# Point defects in crystals that contain gallium: substitution energy and change in volume per atom

Calculations with r2SCAN, carried out in VASP 6.6.1, provide the substitution energy and change in volume per atom of the 10 point defects in crystals that contain gallium listed in the table below.

| crystal | crystal structure | defect | substitution energy (eV) | change in volume (%) |
|---|---|---|---|---|
| Al3Ga3PN5 | P3m1 | Pb-doped, cell of 36 atoms | 5.218 | 3.949 |
| Al3Ga4As7 | R3m | Sn-doped, cell of 42 atoms | 2.091 | 1.250 |
| Ga4GeO8 | C2/m | Sn-doped, cell of 26 atoms | 2.591 | 5.149 |
| GaCuS2 | I-42d | Zn-doped, cell of 32 atoms | 0.329 | −0.033 |
| GaCuSe2 | I-42d | Si-doped, cell of 32 atoms | 2.140 | 0.500 |
| Sc2AlGaO6 | R3 | Sn-doped, cell of 40 atoms | 2.951 | 2.247 |
| YGa3 | Cu3Au type | Ca-doped, cell of 32 atoms | 1.090 | 0.218 |
| GaIn2Sb2As | P3m1 | Sn-doped, cell of 24 atoms | 0.801 | −0.255 |
| Ga3AlN4 | P-43m | Mg-doped, cell of 32 atoms | 3.233 | 1.335 |
| AlGa5As6 | P3m1 | Hg-doped, cell of 36 atoms | 1.772 | 1.083 |

- The largest change in volume per atom in the table belongs to Sn-doped Ga4GeO8, at 5.149 %, while the smallest is that of Sn-doped GaIn2Sb2As, at −0.255 %.
- In most cases, a larger change in volume per atom is accompanied by a higher substitution energy.
- The tendency does not hold for Sn-doped Ga4GeO8 and Mg-doped Ga3AlN4. The change in volume per atom is 5.149 % for Sn-doped Ga4GeO8 and 1.335 % for Mg-doped Ga3AlN4, but the substitution energy of Sn-doped Ga4GeO8, 2.591 eV, is lower than the 3.233 eV of Mg-doped Ga3AlN4.

The defect energies refer to neutral defects, with atoms exchanged with the pure elements.